For 13 crystals of space group Pnma, the effective hole mass and band gap were computed with VASP using r2SCAN. The values are collected in the table below.

| crystal | hole mass (mₑ) | band gap (eV) |
|---|---|---|
| LuYO3 | 1.01 | 4.962 |
| Sr2Sn | 0.34 | 0.514 |
| Sr2Ge | 0.32 | 0.666 |
| Ca2SiO4 | 3.39 | 4.754 |
| MgInBr3 | 0.96 | 2.270 |
| CdSnO3 | 1.93 | 1.560 |
| Sr2Si | 0.36 | 0.621 |
| YGaO3 | 1.21 | 4.730 |
| CsSnBr3 | 1.29 | 2.804 |
| CsSrBr3 | 1.42 | 5.057 |
| Bi2Se3 | 0.56 | 1.265 |
| TlPbBr3 | 0.75 | 2.862 |
| RbPbBr3 | 1.51 | 3.219 |

The table shows a general tendency for the band gap to rise with the effective hole mass, even if individual crystals depart from it. Counter to this trend, the effective hole mass of CdSnO3 (1.93 mₑ) is larger than that of LuYO3 (1.01 mₑ), and yet the band gap of CdSnO3 (1.560 eV) is smaller than that of LuYO3 (4.962 eV).

The largest band gap in the table, 5.057 eV, belongs to CsSrBr3, whereas Sr2Sn has the smallest, 0.514 eV. Splitting the table, one finds a mean band gap of 4.002 eV among the 4 crystals that contain oxygen and of 2.142 eV among the others.